For 8 crystals of four elements, linear thermal expansion coefficient at 300 K and Grüneisen parameter were computed. The method was PBEsol, and the program was VASP. The table shows the results.

| crystal | structure | linear thermal expansion at 300 K (×10⁻⁶/K) | Grüneisen parameter at 300 K |
|---|---|---|---|
| ZnCdSeS | R3m | 6 | 0.69 |
| Li2Zn2AsP | P-4m2 | 16 | 1.34 |
| AlInAg2Te4 | I-4 | 6 | 0.63 |
| Lu3YPt4Sb4 | P-43m | 9 | 1.79 |
| Sr2CaSbN | P4/mmm | 13 | 1.40 |
| ZnCdTeSe | P3m1 | 6 | 0.61 |
| Hf4SiGe3S4 | I-42m | 9 | 1.61 |
| In2Cu3RhO6 | C2/m | 4 | 0.62 |

The Grüneisen parameter is largest for Lu3YPt4Sb4 (1.79) and smallest for ZnCdTeSe (0.61). Where the Grüneisen parameter is larger, the linear thermal expansion coefficient at 300 K is mostly larger too. Lu3YPt4Sb4 and Li2Zn2AsP break the trend. The Grüneisen parameter is larger for Lu3YPt4Sb4 (1.79) than for Li2Zn2AsP (1.34). The linear thermal expansion coefficient at 300 K is smaller for Lu3YPt4Sb4 (9 ×10⁻⁶/K) than for Li2Zn2AsP (16 ×10⁻⁶/K).